This page collects calculated minimum optical phonon frequency and linear thermal expansion coefficient at 300 K for 11 crystals of space group I-4m2. The calculations were carried out in UPET at the PET-OMAD-S level.

```
crystal,min. optical phonon at Γ (cm⁻¹),linear thermal expansion at 300 K (×10⁻⁶/K)
TiNiRuSi2,131.2,8.98
MgZn2Se3,60.1,6.53
Ga3Sb2As,53.1,6.16
BeCd2Se3,39.3,5.78
Ga3AsN2,97.5,5.63
SiGe5,74.7,5.46
Al2GaAsN2,127.8,5.46
Ga2InP3,65.8,4.86
Al3Sb2P,60.6,4.15
Al2GaAsP2,87.9,3.62
AlIn4Sb5,36.4,1.27
```

No clear relation between minimum optical phonon frequency and linear thermal expansion coefficient at 300 K is seen in this table. The linear thermal expansion coefficient at 300 K of TiNiRuSi2, 8.98 ×10⁻⁶/K, is the largest value in the table. At the other end, 1.27 ×10⁻⁶/K is obtained for AlIn4Sb5.